Computed density and lattice parameter a of crystals of space group Fm-3m that contain chromium

Tabulated are calculated density and lattice parameter a (r2SCAN, VASP 6.6.1) for 11 crystals of space group Fm-3m that contain chromium. Unlike the other columns, the mean atomic mass is fixed by the formula alone.

```
crystal    mean atomic mass (u)  density (g/cm³)  a (Å)
VCr3                         52             7.38  5.711
La2CrNiO6                    48             7.01  7.715
Sr2CrPbO6                    53             6.74  8.054
Sr2HfCrO6                    50             6.71  7.917
V3Cr                         51             6.71  5.876
Sr2CrSnO6                    44             5.96  7.898
Sr2CrGeO6                    40             5.88  7.646
Sr2TiCrO6                    37             5.33  7.735
Cs2KCrF6                     47             4.31  8.989
Cs2CrF6                      48             4.04  8.920
Rb2KCrF6                     38             3.65  8.810
```

Cs2KCrF6 has the largest lattice parameter a (8.989 Å), VCr3 the smallest (5.711 Å). Crystals with a higher density mostly have a smaller lattice parameter a. Counter to this, the lattice parameter a of Sr2CrPbO6 (8.054 Å) is larger than that of Sr2CrGeO6 (7.646 Å), although Sr2CrPbO6 has the higher density (6.74 g/cm³ against 5.88 g/cm³). For Sr2CrPbO6 and V3Cr, the densities are close (6.74 g/cm³, 6.71 g/cm³), the lattice parameters a distinctly apart (8.054 Å, 5.876 Å). Averaged over the 3 crystals that contain fluorine, the lattice parameter a is 8.906 Å. The remaining crystals average 7.319 Å. Down the group, the lattice parameter a rises at each step: Sr2CrGeO6 7.646 Å, Sr2CrSnO6 7.898 Å, Sr2CrPbO6 8.054 Å.